The table lists the gap between filled and empty levels and maximum atomic spin moment of 8 point defects in crystals that contain fluorine, calculated with WC in GPAW 26.7.0. Before these calculations, the structures had been relaxed using r2SCAN.

| crystal | crystal structure | defect | gap between filled and empty levels (eV) | max. spin moment of an atom (μB) |
|---|---|---|---|---|
| Cs2SiF6 | Fm-3m | Cu interstitial, cell of 37 atoms | 0.735 | 0.259 |
| Ba3CaCl4F4 | I4mm | Cl vacancy (13-fold site), cell of 23 atoms | 0.519 | 0.017 |
| SrF2 | fluorite | In-doped, cell of 24 atoms | 0.163 | 0.342 |
| NaIO2F2 | Cmcm | Hg-doped, cell of 24 atoms | 0.133 | 0.373 |
| LiHF2 | R-3m | S-doped, cell of 32 atoms | 0.000 | 0.461 |
| KNiF3 | cubic perovskite | Ni vacancy, cell of 39 atoms | 0.000 | 1.582 |
| FeF3 | R-3c | Cl-doped, cell of 32 atoms | 0.000 | 4.175 |
| RbCdF3 | cubic perovskite | Ag-doped, cell of 35 atoms | 0.000 | 0.523 |

As the maximum atomic spin moment increases, the gap between filled and empty levels tends to decrease. One departure from the trend concerns the Cu interstitial in Cs2SiF6 and the Cl vacancy in Ba3CaCl4F4. The maximum atomic spin moment is 0.259 μB for the Cu interstitial in Cs2SiF6 and 0.017 μB for the Cl vacancy in Ba3CaCl4F4, while the gap between filled and empty levels is 0.735 eV and 0.519 eV respectively, so the gap between filled and empty levels of the Cu interstitial in Cs2SiF6 is larger.